## Crystals that contain titanium: Young's modulus, density and elastic constant C44

The table lists the Young's modulus, density and elastic constant C44 of 10 crystals that contain titanium, which we calculate with EAM in LAMMPS.

| crystal | structure | Young's modulus (GPa) | density (g/cm³) | C44 (GPa) |
|---|---|---|---|---|
| Mg7Ti | Fm-3m | 54 | 2.08 | 32.39 |
| Ti2TaAl11Ni2 | P4mm | 75 | 4.47 | 39.35 |
| Ti2NiCu | P4/nmm | 99 | 6.23 | 77.64 |
| Ti3Co4 | I4/mmm | 116 | 6.57 | 90.88 |
| Ti2CuAg | P3m1 | 91 | 6.71 | 32.57 |
| ZrTiCu2 | P4mm | 109 | 7.20 | 75.58 |
| Ti2Co3Ag | R-3m | 137 | 7.28 | 45.02 |
| TiCu2Ag | Heusler | 69 | 7.87 | 69.38 |
| TiTaFe2 | Heusler | 152 | 10.25 | 92.93 |
| ZrTiTa12 | R-3 | 170 | 14.99 | 55.70 |

In most cases, the crystal with the higher density also has the higher Young's modulus. TiCu2Ag departs from this trend: its density is higher than that of Ti3Co4 (7.87 g/cm³ against 6.57 g/cm³), yet its Young's modulus is lower (69 GPa against 116 GPa). Crystals that contain tantalum, 3 in number, reach a mean density of 9.90 g/cm³, while the others reach 6.28 g/cm³.